## Crystals that contain boron: minimum optical phonon frequency, Poisson's ratio and Young's modulus

We ran PET-OMat-S in UPET 0.3.1 on 18 crystals that contain boron. What came out is the minimum optical phonon frequency, Poisson's ratio and Young's modulus you see in the table.

| crystal | structure | min. optical phonon at Γ (cm⁻¹) | Poisson's ratio | Young's modulus (GPa) |
|---|---|---|---|---|
| CrMoB8 | C2/m | 227 | 0.15 | 529 |
| B2PN | Pmc2_1 | 248 | 0.14 | 483 |
| Nb3VB4 | Pm | 206 | 0.20 | 462 |
| FeWB8 | C2/m | 182 | 0.21 | 459 |
| B3P2N | Imm2 | 303 | 0.14 | 415 |
| Zr3VB4 | Pm | 170 | 0.19 | 336 |
| AlGaB2N4 | Pm | 188 | 0.27 | 323 |
| CoNi2PdB4 | Pm | 147 | 0.34 | 245 |
| LaVBN | P4/nmm | 103 | 0.27 | 184 |
| CoPd3B4 | Pm | 95 | 0.37 | 155 |
| CoNiB2 | P4/mmm | -70 | 0.41 | 148 |
| Ga5BP6 | P3m1 | 53 | 0.24 | 129 |
| CoPtB2 | I-4m2 | 45 | 0.43 | 119 |
| TaGe2B | P3m1 | 102 | 0.33 | 94 |
| Al2InBAs4 | P3m1 | 44 | 0.29 | 86 |
| Li2InBS4 | I-4 | 108 | 0.32 | 52 |
| In4B4Sb5As3 | Pmm2 | 21 | 0.36 | 50 |
| Ga3InBBi5 | R3m | 19 | 0.31 | 43 |

The minimum optical phonon frequency runs from -70 cm⁻¹ for CoNiB2 up to 303 cm⁻¹ for B3P2N. Put the Young's modulus next to the minimum optical phonon frequency. Mostly, when one goes up, so does the other. Here's an exception. The Young's modulus of CoNiB2, 148 GPa, is higher than the 52 GPa of Li2InBS4. Even so, the minimum optical phonon frequency of CoNiB2 is lower: -70 cm⁻¹, where Li2InBS4 has 108 cm⁻¹. Average the minimum optical phonon frequency over the 4 crystals that contain nitrogen. You get 210 cm⁻¹. Over the rest, 96 cm⁻¹. Here are the phonon frequencies. Watch for negative values. Each one marks an imaginary frequency. That tells us this form of the structure is not stable.